### Table of calculated density of states near the Fermi level, surface energy and mean nearest-neighbour distance: films that contain aluminium

The table lists the density of states near the Fermi level, surface energy and mean nearest-neighbour distance of 10 films that contain aluminium, calculated with r2SCAN in the unnamed code.

```json
[
  {"crystal": "Al2CuIr(110)", "crystal structure": "Cmme", "film": "8.7 Å", "DOS within 0.2 eV of the Fermi level (states/eV per atom)": 0.36, "surface energy (J/m²)": 1.767, "mean nearest-neighbour distance (Å)": 2.5040},
  {"crystal": "LaAlSi2(11-20)", "crystal structure": "P-3m1", "film": "8.3 Å", "DOS within 0.2 eV of the Fermi level (states/eV per atom)": 0.37, "surface energy (J/m²)": 0.968, "mean nearest-neighbour distance (Å)": 2.5955},
  {"crystal": "TiAl4Mo(001)", "crystal structure": "C2/m", "film": "12.1 Å", "DOS within 0.2 eV of the Fermi level (states/eV per atom)": 0.37, "surface energy (J/m²)": 1.775, "mean nearest-neighbour distance (Å)": 2.6515},
  {"crystal": "MgAl(10-10)", "crystal structure": "R-3m", "film": "8.8 Å", "DOS within 0.2 eV of the Fermi level (states/eV per atom)": 0.40, "surface energy (J/m²)": 0.774, "mean nearest-neighbour distance (Å)": 2.8521},
  {"crystal": "ThLuAl6(11-20)", "crystal structure": "P-6m2", "film": "9.4 Å", "DOS within 0.2 eV of the Fermi level (states/eV per atom)": 0.49, "surface energy (J/m²)": 1.399, "mean nearest-neighbour distance (Å)": 2.7965},
  {"crystal": "Ta2AlC(10-10)", "crystal structure": "P6_3/mmc", "film": "8.0 Å", "DOS within 0.2 eV of the Fermi level (states/eV per atom)": 0.49, "surface energy (J/m²)": 3.114, "mean nearest-neighbour distance (Å)": 2.2792},
  {"crystal": "Y2AlRe2Sb(010)", "crystal structure": "Amm2", "film": "8.4 Å", "DOS within 0.2 eV of the Fermi level (states/eV per atom)": 0.54, "surface energy (J/m²)": 1.700, "mean nearest-neighbour distance (Å)": 2.6852},
  {"crystal": "Zr2AlC(11-20)", "crystal structure": "P6_3/mmc", "film": "6.6 Å", "DOS within 0.2 eV of the Fermi level (states/eV per atom)": 0.61, "surface energy (J/m²)": 2.014, "mean nearest-neighbour distance (Å)": 2.2977},
  {"crystal": "TiAl(010)", "crystal structure": "C2/m", "film": "4.4 Å", "DOS within 0.2 eV of the Fermi level (states/eV per atom)": 0.82, "surface energy (J/m²)": 1.979, "mean nearest-neighbour distance (Å)": 2.6499},
  {"crystal": "AlCo(001)", "crystal structure": "P2_13", "film": "11.5 Å", "DOS within 0.2 eV of the Fermi level (states/eV per atom)": 0.92, "surface energy (J/m²)": 2.416, "mean nearest-neighbour distance (Å)": 2.3609}
]
```

The table shows a tendency for the surface energy to decrease as the mean nearest-neighbour distance increases. Counter to this tendency, the surface energy of TiAl4Mo(001) (1.775 J/m²) is higher than that of LaAlSi2(11-20) (0.968 J/m²), even though the mean nearest-neighbour distance of TiAl4Mo(001) is larger (2.6515 Å vs 2.5955 Å). For Ta2AlC(10-10) and Zr2AlC(11-20), the surface energy differs clearly (3.114 J/m² and 2.014 J/m²), although the mean nearest-neighbour distance is nearly the same (2.2792 Å and 2.2977 Å). The mean nearest-neighbour distance ranges from 2.2792 Å for Ta2AlC(10-10) to 2.8521 Å for MgAl(10-10).